Data on longitudinal speed of sound, density and shear modulus for crystals that contain sodium

Values of longitudinal speed of sound, density and shear modulus are given for 13 crystals that contain sodium. All were calculated with PET-OMAD-S in UPET.

\begin{tabular}{lrrr}
\hline
crystal & longitudinal speed of sound (km/s) & density (g/cm³) & shear modulus (GPa) \\
\hline
Na7LiS4 (P-43m) & 5.3 & 1.858 & 16 \\
Na3Li4AgS4 (P-43m) & 4.5 & 2.456 & 10 \\
NaGaSi (P4/nmm) & 4.2 & 3.228 & 15 \\
NaSc2CuTe4 (P4/mmm) & 4.0 & 5.778 & 26 \\
BaNaP (P-62m) & 3.9 & 3.825 & 19 \\
NaSrAs (half-Heusler) & 3.9 & 3.376 & 16 \\
Na2BrCl (P4/mmm) & 3.8 & 2.769 & 14 \\
Na2IBr (P4/mmm) & 3.0 & 3.533 & 10 \\
Na8Mg3InPb4 (P-6m2) & 3.0 & 4.323 & 13 \\
Na3AsSe4 (I-43m) & 2.8 & 3.939 & 6 \\
Na2Li4HgPb (P4/mmm) & 2.6 & 4.896 & 10 \\
Na2Pd3Se4 (Fddd) & 2.6 & 5.696 & 8 \\
NaPb (P4/mmm) & 2.5 & 6.981 & 13 \\
\hline
\end{tabular}

A higher density mostly goes with a lower longitudinal speed of sound in this set. The tendency does not hold in every case. Compare NaSc2CuTe4 and Na2IBr: the former has the higher density (5.778 g/cm³ against 3.533 g/cm³), but its longitudinal speed of sound is higher (4.0 km/s against 3.0 km/s). For the 3 entries that contain lead, the mean density is 5.400 g/cm³, compared with 3.646 g/cm³ for all other entries.